Table of band gap and lattice parameter a: crystals of space group I-4 that contain selenium

The table below lists the band gap and lattice parameter a of 6 crystals of space group I-4 that contain selenium, all calculated with WC in GPAW.

```
crystal      band gap (eV)   a (Å)
AlCu2BSe4            1.345  5.3904
GaCu2BSe4            0.861  5.4038
InCu2BSe4            0.553  5.4707
TlCu2BSe4            0.000  5.4880
CdCuAgSiSe4          0.213  5.7904
CdAgAuSiSe4          0.000  5.8300
```

If you sort by lattice parameter a, CdAgAuSiSe4 comes out on top with 5.8300 Å, while AlCu2BSe4 sits at the bottom with 5.3904 Å. Looking at lattice parameter a and band gap side by side, most crystals with a larger lattice parameter a show a smaller band gap. One exception is CdCuAgSiSe4. Its lattice parameter a is larger than that of TlCu2BSe4 (5.7904 Å against 5.4880 Å), yet its band gap is larger (0.213 eV against 0.000 eV). Keep in mind that WC tends to give band gaps below the measured values.